# Calculated longitudinal speed of sound, transverse speed of sound and formation energy of crystals that contain oxygen

Calculations with SevenNet-0 in SevenNet gave the longitudinal speed of sound, transverse speed of sound and formation energy shown here. The set covers 17 crystals that contain oxygen. Mean atomic mass comes from the formula, not from the calculations.

```
crystal      structure  longitudinal speed of sound (km/s)  mean atomic mass (u)  transverse speed of sound (km/s)  formation energy (eV/atom)
AlBi3O6             R3                                 3.5                 74.99                             1.357                     -1.5970
SiGeO4            P2_1                                 4.2                 27.45                             3.115                     -2.2463
Sr3PbO4          Pm-3m                                 4.5                 66.76                             2.481                     -2.3178
Li2TaNbO6         Amm2                                 4.5                 38.37                             2.114                     -2.5011
Hf3NbO8           Pmm2                                 4.8                 63.03                             2.181                     -3.2108
La4SeSO4          P2/m                                 4.9                 73.07                             2.657                     -3.1729
MgZnCd3O5           Cm                                 4.9                 50.69                             2.164                     -1.4262
LaLu5Al2O12         Cm                                 5.2                 62.99                             2.715                     -3.5055
TiSiPb2O6       P4/mmm                                 5.9                 58.63                             3.274                     -2.0793
Hf2SiSnO8        I-4m2                                 6.2                 52.65                             2.927                     -2.7832
HfTiTaNbO8         P-1                                 6.3                 52.35                             3.006                     -2.9262
BaSrTiRuO6      P4/mmm                                 6.4                 46.99                             3.448                     -2.4703
ZrHfCO          P4/mmm                                 6.4                 74.43                             3.263                     -1.6802
BaNaHfNbO6       F-43m                                 6.6                 52.77                             3.580                     -2.9246
Mg3In2SiO8          Cm                                 6.7                 32.76                             3.432                     -2.2998
TiCdSO2         P4/mmm                                 7.0                 44.87                             3.827                     -1.7171
GeSnO4            Cmmm                                 7.2                 42.56                             3.924                     -1.6375
```

A higher transverse speed of sound usually goes with a higher longitudinal speed of sound in this table. Not all pairs follow the trend. SiGeO4 has a higher transverse speed of sound than MgZnCd3O5 (3.115 km/s vs. 2.164 km/s). Its longitudinal speed of sound is lower, though: 4.2 km/s vs. 4.9 km/s.